## Volume per atom and density of crystals of space group P-42_1m

The following table contains calculated values of volume per atom and density for 10 crystals of space group P-42_1m. The calculations were carried out in UPET 0.3.1 with PET-OMAD-S. The mean atomic mass in the table is not a result of the calculations. It follows directly from the formula.

| crystal | volume per atom (Å³) | mean atomic mass (u) | density (g/cm³) |
|---|---|---|---|
| HfTiO4 | 11.3 | 48.4 | 7.091 |
| TiGeO4 | 9.9 | 30.7 | 5.168 |
| HfSiO4 | 10.0 | 45.1 | 7.487 |
| MgTaNbO6 | 11.4 | 43.8 | 6.385 |
| SnSiO4 | 9.9 | 35.1 | 5.900 |
| ZnWSe4 | 21.9 | 94.2 | 7.152 |
| WO3 | 13.9 | 58.0 | 6.907 |
| Cu3Se2 | 16.8 | 69.7 | 6.895 |
| PbBrCl | 35.1 | 107.5 | 5.093 |
| HfSnO4 | 12.3 | 60.2 | 8.125 |

For the 7 crystals that contain oxygen, the volume per atom averages 11.2 Å³. The remaining crystals average 24.6 Å³. In general, the mean atomic mass tends to be higher where the volume per atom is larger. This is a tendency, not a strict rule. The trend does not hold everywhere. Compared with HfTiO4, MgTaNbO6 has a larger volume per atom (11.4 Å³ against 11.3 Å³), but its mean atomic mass is lower (43.8 u against 48.4 u).